We calculated mean nearest-neighbour distance and density of states near the Fermi level for 20 crystals that contain iridium with PBEsol, using Quantum ESPRESSO 7.5, and put the results in the table below.

```
crystal         structure  mean nearest-neighbour distance (Å)  DOS within 0.2 eV of the Fermi level (states/eV per atom)
Sc3IrC4              Immm                                 1.87                                                      0.328
Ca2Ir2O5           P4/mmm                                 2.11                                                      0.637
Ir2B         antifluorite                                 2.29                                                      0.960
CoIrSi2            Pmn2_1                                 2.31                                                      0.389
Ni3IrSi2Ge2            Pm                                 2.33                                                      0.283
Mn3Ir            P6_3/mmc                                 2.43                                                      1.074
PdIrGe2            Pmc2_1                                 2.47                                                      0.186
Co2Pd2IrSi5          P4mm                                 2.47                                                      0.576
NiCu2Ir              P4mm                                 2.50                                                      1.047
IrMoSi       half-Heusler                                 2.51                                                      0.718
Al2Ir        antifluorite                                 2.53                                                      0.419
Cu3Ir            P6_3/mmc                                 2.56                                                      0.938
Al3Cu2Ir           P4/mmm                                 2.56                                                      0.348
Al5Rh4Ir             P4/m                                 2.57                                                      0.269
IrRu3                Pmm2                                 2.64                                                      0.787
LiIr2Sn           Heusler                                 2.66                                                      0.268
Ti2IrMo           Heusler                                 2.67                                                      0.794
TiPd2Ir           Heusler                                 2.68                                                      0.905
AlIr7               Fm-3m                                 2.70                                                      0.765
AgIr                 Cmmm                                 2.70                                                      1.039
```

There's no obvious trend connecting mean nearest-neighbour distance with density of states near the Fermi level in these data.